Maximum shift of a host atom and outward shift of the neighbours across point defects in crystals that contain tungsten

Each row holds one of 9 point defects in crystals that contain tungsten, with its maximum shift of a host atom and outward shift of the neighbours as calculated by SevenNet-0+D3(BJ) in SevenNet 0.13.0.

| crystal | crystal structure | defect | max. shift of a host atom (Å) | mean outward shift of neighbours (Å) |
|---|---|---|---|---|
| W3MoSe8 | P-6m2 | Se vacancy (site 1 of 4), cell of 35 atoms | 0.232 | 0.0 |
| W4Se3S5 | Pm | W vacancy (site 2 of 4), cell of 23 atoms | 0.185 | −0.1 |
| WMo3S8 | Pmm2 | S-on-Mo antisite (site 3 of 3), cell of 24 atoms | 0.147 | 0.1 |
| WSe2 | P6_3/mmc | W vacancy, cell of 23 atoms | 0.120 | −0.1 |
| W2Se3S | P3m1 | W vacancy (next to 3 S and 3 Se), cell of 23 atoms | 0.108 | −0.1 |
| WMoTeS3 | P3m1 | Te-on-S antisite (site 1 of 3), cell of 24 atoms | 0.107 | 0.1 |
| WS2 | P6_3/mmc | W vacancy, −1.5% biaxial strain in the (0001) plane, cell of 23 atoms | 0.085 | −0.1 |
| WMoS4 | P-6m2 | Mo vacancy, cell of 23 atoms | 0.064 | −0.1 |
| W2Mo2TeS7 | P3m1 | S vacancy (site 1 of 7), cell of 35 atoms | 0.036 | 0.0 |

The outward shift of the neighbours and the maximum shift of a host atom show no clear relation in this table. The table's largest maximum shift of a host atom belongs to the Se vacancy in W3MoSe8 (0.232 Å), its smallest to the S vacancy in W2Mo2TeS7 (0.036 Å). The 4 crystals that contain selenium have a mean maximum shift of a host atom of 0.161 Å. The others average 0.088 Å.